This table holds elastic constant C44 and mean nearest-neighbour distance of 16 crystals that contain tin, each computed with PBEsol using VASP.

| crystal | structure | C44 (GPa) | mean nearest-neighbour distance (Å) |
|---|---|---|---|
| HfSnO4 | P-42_1m | 97.5 | 2.0663 |
| SrCaSn2O6 | Fm-3m | 76.7 | 2.1895 |
| HfSnPb2O6 | P4/mmm | 75.8 | 2.2070 |
| Ba2SnPbO6 | Fm-3m | 72.0 | 2.2483 |
| Si2Sn | P-3m1 | 39.1 | 2.4505 |
| LiCo2Sn | Heusler | 99.7 | 2.5345 |
| Ca3SnO | Pm-3m | 54.2 | 2.5877 |
| Hf2NiPtSn2 | R3m | 76.6 | 2.6314 |
| CuAgSn | I4/mmm | 9.8 | 2.6900 |
| ScPdSn | half-Heusler | 33.0 | 2.7392 |
| LiMgSn | half-Heusler | 15.7 | 2.7492 |
| SnPb2S3 | I4/mmm | 18.9 | 2.8899 |
| LuHgSn | half-Heusler | 1.5 | 2.9360 |
| Sn2TeS | R-3m | 50.5 | 2.9537 |
| SnTe | R3m | 50.7 | 3.1346 |
| Cs2SnI6 | Fm-3m | 7.8 | 3.1421 |

The elastic constant C44 spans 1.5 GPa (LuHgSn) to 99.7 GPa (LiCo2Sn). In most cases a larger mean nearest-neighbour distance comes with a lower elastic constant C44. Not every pair follows this. For SnTe the mean nearest-neighbour distance is 3.1346 Å, for CuAgSn it is 2.6900 Å, yet the elastic constant C44 of SnTe, at 50.7 GPa, is higher than the 9.8 GPa of CuAgSn. Likewise, LiCo2Sn has a larger mean nearest-neighbour distance than HfSnPb2O6 (2.5345 Å against 2.2070 Å) while its elastic constant C44 (99.7 GPa) is higher than that of HfSnPb2O6 (75.8 GPa). SnTe (mean nearest-neighbour distance 3.1346 Å, elastic constant C44 50.7 GPa) and Cs2SnI6 (mean nearest-neighbour distance 3.1421 Å, elastic constant C44 7.8 GPa) match in mean nearest-neighbour distance but not in elastic constant C44. Mean elastic constant C44: 83.3 GPa for the 3 crystals that contain hafnium, 40.7 GPa for the rest.